Below you will find 11 crystals that contain antimony, together with their mean nearest-neighbour distance and density. These numbers were calculated using UPET 0.3.1 and PET-OMAD-S. The mean atomic mass is fixed by the formula alone, so it does not depend on the calculations.

```
crystal,mean atomic mass (u),mean nearest-neighbour distance (Å),density (g/cm³)
B6Sb5P (P31m),59,2.12,5.896
In4Sb3N (P-43m),105,2.46,6.069
AlGa2In2SbAs4 (Cm),82,2.50,5.224
Ge2Sb2Se5 (Cm),87,2.66,5.744
Al5GaSb6 (P3m1),78,2.66,4.457
Sc2Sb2Te5Se (Cm),105,2.84,5.889
Sc2BiSb (P4/mmm),105,2.93,6.915
Ag3AuPb3Sb (Pmm2),158,2.93,11.252
GeSb2Te4 (I-4m2),118,2.96,6.417
BaSrMg4Sb4 (C2/m),81,2.97,4.391
LaSbTe (P4/nmm),129,3.18,6.933
```

- The density and the mean atomic mass tend to rise together in this table, although not without exception.
- Compare B6Sb5P with AlGa2In2SbAs4. Although B6Sb5P has the higher density of the two (5.896 g/cm³ and 5.224 g/cm³), its mean atomic mass of 59 u is lower than the 82 u of AlGa2In2SbAs4.
- The volume per atom explains this result. For AlGa2In2SbAs4 it is 26.0 Å³, and for B6Sb5P it is 16.5 Å³. As density is mean atomic mass divided by volume per atom, the roomier packing of AlGa2In2SbAs4 makes it the less dense crystal, despite its heavier atoms.
- The highest density in this table is that of Ag3AuPb3Sb, 11.252 g/cm³, while the lowest is that of BaSrMg4Sb4, 4.391 g/cm³.
- Although B6Sb5P and Sc2Sb2Te5Se are almost level in density (5.896 g/cm³ against 5.889 g/cm³), the mean atomic mass of B6Sb5P is 59 u and that of Sc2Sb2Te5Se is 105 u.